We calculated the formation energy, mean nearest-neighbour distance and density of 19 crystals of three elements with PET-OMat-S, using UPET, and collected the results in this table. The mean atomic mass column comes straight from the chemical formula, not from the calculations.

```
crystal   structure  formation energy (eV/atom)  mean nearest-neighbour distance (Å)  density (g/cm³)  mean atomic mass (u)
MgCd3Se4       R-3m                       -0.66                               2.8361            6.096                 84.68
CaIn2Si2       P4mm                        0.06                               2.8093            3.802                 65.18
GeSnPb2        P3m1                        0.21                               2.8065            7.124                151.44
YVAl6          I4mm                       -0.26                               2.7668            3.647                 37.72
SrSc2Si2       P4mm                       -0.33                               2.7425            2.442                 46.74
Lu2Ga8Co     P4/mmm                       -0.44                               2.7395            8.245                 87.88
Y2MgSe4       P-6m2                       -1.48                               2.6587            3.775                 74.00
Ga2PtRu      P4/mmm                       -0.45                               2.6366           12.498                108.90
MnNi5Pt6     P4/mmm                       -0.15                               2.6315           15.856                126.57
TiSnSe4        Imma                       -0.68                               2.6166            5.194                 80.41
Al2SbAs        C222                       -0.30                               2.5449            3.900                 62.66
Mg2Cd3S5        R3m                       -0.95                               2.5076            3.640                 54.61
HfFe4W       P6_3mc                       -0.12                               2.5074           12.481                 97.62
InB2Sb3        P3m1                        0.39                               2.4118            5.991                 83.62
ScIn2N3        Immm                       -0.44                               2.2969            6.974                 52.77
HfNb5B4        P4/m                       -0.58                               2.2350            8.698                 68.63
LaWN3           R3c                       -1.09                               2.0328            9.222                 72.95
Al3Ga5C6         Pm                        0.28                               2.0011            4.857                 35.83
AlGaH6         Imma                        0.10                               1.7395            1.748                 12.84
```

At 0.39 eV/atom, the formation energy of InB2Sb3 is the highest formation energy here. The lowest formation energy is that of Y2MgSe4, at -1.48 eV/atom. Knowing the formation energy of a crystal here doesn't tell you much about its mean nearest-neighbour distance. The 3 crystals that contain magnesium have a mean formation energy of -1.03 eV/atom, the others one of -0.24 eV/atom.